# Crystals of space group P-62m that contain carbon, with computed volume per atom, formation energy and density

The table below lists the volume per atom, formation energy and density of 8 crystals of space group P-62m that contain carbon, as calculated with PBEsol in Quantum ESPRESSO 7.5. The column of mean atomic masses was derived from the formulas, not from the calculations.

<table>
<tr><th>crystal</th><th>mean atomic mass (u)</th><th>volume per atom (Å³)</th><th>formation energy (eV/atom)</th><th>density (g/cm³)</th></tr>
<tr><td>Ta4Ru2C3N3</td><td>83.67</td><td>10.499</td><td>-0.491</td><td>13.23</td></tr>
<tr><td>Ga2InAu3C3</td><td>97.91</td><td>15.840</td><td>0.616</td><td>10.26</td></tr>
<tr><td>Ta3NbW2C6</td><td>89.63</td><td>10.940</td><td>-0.232</td><td>13.60</td></tr>
<tr><td>Ta4Nb2C3N3</td><td>82.31</td><td>10.937</td><td>-0.842</td><td>12.50</td></tr>
<tr><td>Ta4V2C3N3</td><td>75.31</td><td>10.226</td><td>-0.780</td><td>12.23</td></tr>
<tr><td>Ga2InAg3C3</td><td>68.21</td><td>15.792</td><td>0.668</td><td>7.17</td></tr>
<tr><td>TaC</td><td>96.48</td><td>11.887</td><td>-0.148</td><td>13.48</td></tr>
<tr><td>Ti2Ta4C3N3</td><td>74.80</td><td>10.670</td><td>-0.833</td><td>11.64</td></tr>
</table>

As a rule, though not without exceptions, the formation energy is higher for those crystals whose volume per atom is larger. Exceptions do occur. For Ta4Nb2C3N3, a volume per atom of 10.937 Å³ is found together with a formation energy of -0.842 eV/atom, and for Ta4Ru2C3N3, a volume per atom of 10.499 Å³ together with a formation energy of -0.491 eV/atom. Thus Ta4Nb2C3N3 has the larger volume per atom, but its formation energy is lower.